Band gap and lattice parameter a of crystals with the cubic perovskite structure from calculation

We calculate the band gap and lattice parameter a of 11 crystals with the cubic perovskite structure with optB88-vdW, using VASP, and collect the results in the table below.

```
crystal  band gap (eV)  a (Å)
YAlO3             2.93   3.70
SrTiO3            1.83   3.93
LaTiO3            0.00   3.95
PbTiO3            1.64   3.95
KMgF3             7.33   4.00
SnPbO3            1.19   4.10
CaZrO3            3.36   4.12
HfPbO3            2.46   4.13
PbZrO3            2.36   4.17
KMnF3             1.41   4.20
KCdF3             3.08   4.42
```

KCdF3 has the largest lattice parameter a in the table, 4.42 Å, and YAlO3 has the smallest, 3.70 Å. The band gap goes up and down with no clear dependence on the lattice parameter a. Split the table into the 3 crystals that contain potassium and the rest. The mean lattice parameter a is 4.21 Å in the first group and 4.01 Å in the second.